Minimum optical phonon frequency and Debye temperature: values for crystals that contain beryllium

This table collects calculated minimum optical phonon frequency and Debye temperature for 7 crystals that contain beryllium. All values come from LDA calculations carried out in GPAW.

```json
[
  {"crystal": "TiBeSi", "structure": "P6_3/mmc", "min. optical phonon at Γ (cm⁻¹)": 252, "elastic Debye temperature (K)": 776},
  {"crystal": "TaBeSi", "structure": "P6_3/mmc", "min. optical phonon at Γ (cm⁻¹)": 115, "elastic Debye temperature (K)": 521},
  {"crystal": "Be2CuAs2", "structure": "P-3m1", "min. optical phonon at Γ (cm⁻¹)": 115, "elastic Debye temperature (K)": 365},
  {"crystal": "BeHgS2", "structure": "P-4m2", "min. optical phonon at Γ (cm⁻¹)": 71, "elastic Debye temperature (K)": 289},
  {"crystal": "BeCd2Te2S", "structure": "I-4m2", "min. optical phonon at Γ (cm⁻¹)": 48, "elastic Debye temperature (K)": 228},
  {"crystal": "BeGaAgS3", "structure": "P-1", "min. optical phonon at Γ (cm⁻¹)": 41, "elastic Debye temperature (K)": 286},
  {"crystal": "BeCd2Se3", "structure": "I-4m2", "min. optical phonon at Γ (cm⁻¹)": 40, "elastic Debye temperature (K)": 236}
]
```

At one end of the range stands TiBeSi, with a minimum optical phonon frequency of 252 cm⁻¹. At the other stands BeCd2Se3, with 40 cm⁻¹. There is a general tendency for the Debye temperature to be higher in crystals with a higher minimum optical phonon frequency. The tendency does not hold for BeCd2Te2S and BeGaAgS3. With a minimum optical phonon frequency of 48 cm⁻¹, BeCd2Te2S exceeds BeGaAgS3 (41 cm⁻¹), while its Debye temperature of 228 K is lower than the 286 K of BeGaAgS3. Splitting the table gives a mean minimum optical phonon frequency of 53 cm⁻¹ for the 3 crystals that contain sulfur and of 130 cm⁻¹ for all others.